**Calculated mean nearest-neighbour distance and Fermi velocity for crystals of two elements**

Here are 9 crystals of two elements, each with its mean nearest-neighbour distance and Fermi velocity. None of these numbers is measured. They come from LDA calculations that I ran in SIESTA.

| crystal | structure | mean nearest-neighbour distance (Å) | mean Fermi velocity (×10⁵ m/s) |
|---|---|---|---|
| Au3Sn | P-6m2 | 2.88 | 12.0 |
| MnSn2 | P4/mmm | 2.74 | 4.5 |
| Ag2Cl | CdI2 type | 2.70 | 9.3 |
| ReTe2 | CdI2 type | 2.69 | 2.8 |
| TiPd2 | Immm | 2.65 | 3.9 |
| Ta2Ag | CdI2 type | 2.60 | 4.7 |
| GaS | rock salt | 2.59 | 9.3 |
| TaP | WC type | 2.50 | 4.1 |
| AlCu2 | I4/mmm | 2.48 | 10.5 |

There is no obvious pattern connecting the mean nearest-neighbour distance with the Fermi velocity in this set. With a mean nearest-neighbour distance of 2.60 Å for Ta2Ag and 2.59 Å for GaS, the two are nearly alike in that respect. Their Fermi velocities, 4.7 ×10⁵ m/s and 9.3 ×10⁵ m/s, are not. The largest mean nearest-neighbour distance in the table belongs to Au3Sn, at 2.88 Å, and the smallest to AlCu2, at 2.48 Å.